Below are 8 crystals with the half-Heusler structure with their density, band gap and lattice parameter a, as calculated in SIESTA with optB88-vdW. Unlike the other columns, the mean atomic mass needs no calculation beyond the formula.

| crystal | mean atomic mass (u) | density (g/cm³) | band gap (eV) | a (Å) |
|---|---|---|---|---|
| TiNiSb | 76.1 | 7.14 | 0.0 | 5.9674 |
| ScRhS | 60.0 | 5.67 | 0.0 | 5.9525 |
| ScRhSe | 75.6 | 6.55 | 0.0 | 6.1275 |
| NbRuP | 75.0 | 7.41 | 0.3 | 5.8646 |
| NbRuSb | 105.2 | 8.72 | 0.4 | 6.2180 |
| ScRhTe | 91.8 | 7.16 | 0.4 | 6.3471 |
| NbRuBi | 134.3 | 10.53 | 0.4 | 6.3344 |
| TiIrSb | 120.6 | 10.12 | 0.9 | 6.1923 |

There is a rough trend that the mean atomic mass is higher where the lattice parameter a is larger. ScRhTe and TiIrSb do not follow this. The lattice parameter a of ScRhTe is larger (6.3471 Å versus 6.1923 Å), but its mean atomic mass of 91.8 u is lower than the 120.6 u of TiIrSb.